The gap between filled and empty levels and defect formation energy of point defects in crystals that contain tellurium as calculated

The table below lists 7 point defects in crystals that contain tellurium together with their gap between filled and empty levels and defect formation energy, all of which were calculated with PBE in VASP.

| crystal | crystal structure | defect | gap between filled and empty levels (eV) | defect formation energy (eV) |
|---|---|---|---|---|
| CdHgTeSe | R3m | Se-on-Te antisite, cell of 28 atoms | 0.00 | -0.191 |
| Au2BiSbTe4 | P1 | Au vacancy (site 1 of 2), cell of 31 atoms | 0.00 | 0.338 |
| CrAgTe2 | R3m | Te-on-Cr antisite, cell of 28 atoms | 0.00 | 1.398 |
| CsKTeCl6 | F-43m | Cl vacancy, cell of 35 atoms | 0.60 | 1.751 |
| Mg2ZnCdTe4 | P3m1 | Cd vacancy, cell of 31 atoms | 0.00 | 2.644 |
| MgCd2Te2S | I-4m2 | Cd vacancy, cell of 29 atoms | 0.90 | 2.690 |
| Cd5Te3Se2 | Cm | Cd-on-Te antisite (site 3 of 3), cell of 30 atoms | 0.23 | 2.716 |

The table suggests that the gap between filled and empty levels follows the defect formation energy in the same direction, so that a higher defect formation energy generally goes along with a larger gap between filled and empty levels. A counterexample is provided by the Cd vacancy in Mg2ZnCdTe4, whose defect formation energy of 2.644 eV is higher than the 1.751 eV of the Cl vacancy in CsKTeCl6, while its gap between filled and empty levels (0.00 eV) is nevertheless smaller than the 0.60 eV of the Cl vacancy in CsKTeCl6. Of all the crystals in the table, the Cd-on-Te antisite in Cd5Te3Se2 has the highest defect formation energy, at 2.716 eV, whereas the Se-on-Te antisite in CdHgTeSe has the lowest defect formation energy, at -0.191 eV.

The defects considered here are neutral, and their energies refer to atoms exchanged with the pure elements.